Crystals of the CsCl type: calculated mean nearest-neighbour distance and Fermi velocity

For 14 crystals of the CsCl type, the mean nearest-neighbour distance and Fermi velocity given below were computed with GPAW 26.7.0 at the SCAN level.

```
crystal  mean nearest-neighbour distance (Å)  mean Fermi velocity (×10⁵ m/s)
GaCo                                  2.4581                             2.6
TaRu                                  2.7200                             3.5
LaMg                                  3.4377                             3.6
FePt                                  2.6230                             3.8
ScCd                                  3.0327                             4.7
ScRu                                  2.7629                             6.0
BePd                                  2.4264                             6.2
InNi                                  2.6830                             7.9
MgPd                                  2.7161                             8.0
LuAu                                  3.0021                             8.3
AlAg                                  2.7489                             8.6
ScPt                                  2.8247                             9.3
MgAg                                  2.8419                            13.3
ZnAu                                  2.7126                            15.4
```

Within this table, no clear relation between the Fermi velocity and the mean nearest-neighbour distance is apparent.